Table of distance to the site's neighbours, change in volume per atom and substitution energy for gallium-doped crystals that contain carbon

This update covers 11 gallium-doped crystals that contain carbon, with the distance to the site's neighbours, change in volume per atom and substitution energy of each calculated with PBE in the unnamed plane-wave code.

```
crystal,crystal structure,defect,mean distance to neighbours (Å),change in volume (%),substitution energy (eV)
Si2SnC3,Cm,"Ga-doped, cell of 24 atoms",2.064,1.419,1.849
Si3Ge3Sn2C2,Cm,"Ga-doped, cell of 30 atoms",2.093,-1.997,-0.701
Ge3SnC4,Pm,"Ga-doped, cell of 32 atoms",2.061,0.187,-0.350
GeSn2C,Cm,"Ga-doped, cell of 36 atoms",2.039,-1.628,-0.638
MoSi3C4,Cm,"Ga-doped, cell of 32 atoms",2.039,1.025,1.284
VSiC2,P3m1,"Ga-doped, cell of 32 atoms",2.029,1.111,1.475
SiGe6C,P3m1,"Ga-doped, cell of 32 atoms",2.405,0.421,0.273
SiGe2Sn3C6,Cm,"Ga-doped, cell of 36 atoms",2.109,0.140,0.551
TaSiC2,P3m1,"Ga-doped, cell of 48 atoms",2.064,0.750,1.444
Si5GeC4,Imm2,"Ga-doped, cell of 30 atoms",2.025,1.199,0.516
MoSiC2,P6_3mc,"Ga-doped, cell of 32 atoms",2.037,1.185,1.146
```

On the whole, the change in volume per atom follows the substitution energy upward, although some crystals may not fit the trend. The trend does not hold for Ga-doped TaSiC2 compared with Ga-doped Si5GeC4. With 1.444 eV against 0.516 eV, Ga-doped TaSiC2 has the higher substitution energy, but its change in volume per atom of 0.750 % is smaller than that of Ga-doped Si5GeC4, which is 1.199 %.